This table collects maximum zone-centre phonon frequency without LO shift, elastic constant C11, mean nearest-neighbour distance and elastic constant C44 for 13 crystals of space group R-3m, each calculated with GFN1-xTB in tblite.

```
crystal	max. phonon at Γ, no LO shift (cm⁻¹)	C11 (GPa)	mean nearest-neighbour distance (Å)	C44 (GPa)
Cu2ICl	191.6	110	2.70	25.02
TiSi5N8	775.7	463	1.84	150.72
ZnPb3Se4	189.1	96	2.90	20.27
HfTi6C7	641.9	438	2.14	138.74
Si5SnN8	776.1	450	1.85	171.98
C	1501.9	1169	1.42	1.07
CuAg3Cl4	240.2	79	2.70	23.95
In4AsP3	284.9	160	2.69	93.01
Ag2ICl	162.5	80	2.90	17.70
CuAg3Br4	154.5	70	2.85	17.95
Ti4MoC5	588.4	416	2.14	130.84
CuAg3I4	130.1	86	3.00	23.78
Si5PbN8	735.0	422	1.87	153.46
```

On the whole, maximum zone-centre phonon frequency without LO shift follows elastic constant C11: where the elastic constant C11 is higher, the maximum zone-centre phonon frequency without LO shift tends to be higher. ZnPb3Se4 and CuAg3Cl4 go against this: ZnPb3Se4 has the higher elastic constant C11 of the two (96 GPa against 79 GPa), yet its maximum zone-centre phonon frequency without LO shift is lower, 189.1 cm⁻¹ against 240.2 cm⁻¹.